Listed below are 8 films with (100) faces together with their work function, mean nearest-neighbour distance and surface energy. These quantities were computed at the PBEsol level, and the unnamed code was used for all calculations.

| crystal | crystal structure | film | work function (eV) | mean nearest-neighbour distance (Å) | surface energy (J/m²) |
|---|---|---|---|---|---|
| WMo8(100) | I4/mmm | 9.4 Å | 3.980 | 2.625 | 3.5 |
| Ta5Nb(100) | P2/m | 11.3 Å | 4.068 | 2.707 | 2.9 |
| Zr2WSi2(100) | P4/mbm | 6.7 Å | 3.967 | 2.577 | 2.8 |
| W2MoSi6(100) | C2/m | 7.8 Å | 4.536 | 2.534 | 2.7 |
| TiVGe2(100) | Imm2 | 8.0 Å | 3.963 | 2.525 | 1.8 |
| CuAg2Sn(100) | Pmn2_1 | 4.6 Å | 4.538 | 2.733 | 0.9 |
| AuSnAs(100) | C2 | 10.0 Å | 4.878 | 2.542 | 0.4 |
| InSnBi(100) | I4mm | 7.2 Å | 3.859 | 3.074 | 0.4 |

- The largest mean nearest-neighbour distance in the table is found for InSnBi(100) (3.074 Å), and the smallest for TiVGe2(100) (2.525 Å).
- The work function does not vary in any systematic way with the mean nearest-neighbour distance for these crystals.
- A similar mean nearest-neighbour distance does not imply a similar work function, as shown by TiVGe2(100) (2.525 Å, 3.963 eV) and AuSnAs(100) (2.542 Å, 4.878 eV).